The maximum shift of a host atom and defect formation energy of lithium interstitials in crystals that contain sulfur

The table below lists the maximum shift of a host atom and defect formation energy of 7 lithium interstitials in crystals that contain sulfur, calculated with MACE-MPA-0+D3(BJ) in MACE.

| crystal | crystal structure | defect | max. shift of a host atom (Å) | defect formation energy (eV) |
|---|---|---|---|---|
| CdS | rock salt | Li interstitial, cell of 33 atoms | 0.3 | -1.036 |
| GaInS2 | P-6m2 | Li interstitial, cell of 33 atoms | 0.1 | -1.682 |
| Cd6TeS5 | P3m1 | Li interstitial, cell of 37 atoms | 0.2 | -0.906 |
| Zn6Te2SeS3 | Pmm2 | Li interstitial, cell of 25 atoms | 0.2 | -0.429 |
| HfS2 | CdI2 type | Li interstitial, −1% biaxial strain in the (0001) plane, cell of 28 atoms | 0.2 | -2.090 |
| HfSnS4 | P-3m1 | Li interstitial, cell of 25 atoms | 0.2 | -1.910 |
| Al8Se7S | Cm | Li interstitial, cell of 33 atoms | 0.1 | -1.308 |

The defect formation energy ranges from -2.090 eV for the Li interstitial in HfS2 up to -0.429 eV for the Li interstitial in Zn6Te2SeS3. The defect formation energy does not appear to follow the maximum shift of a host atom in any clear way across this table.

We treat the defects as neutral, with energies that refer to exchanging atoms with the pure elements.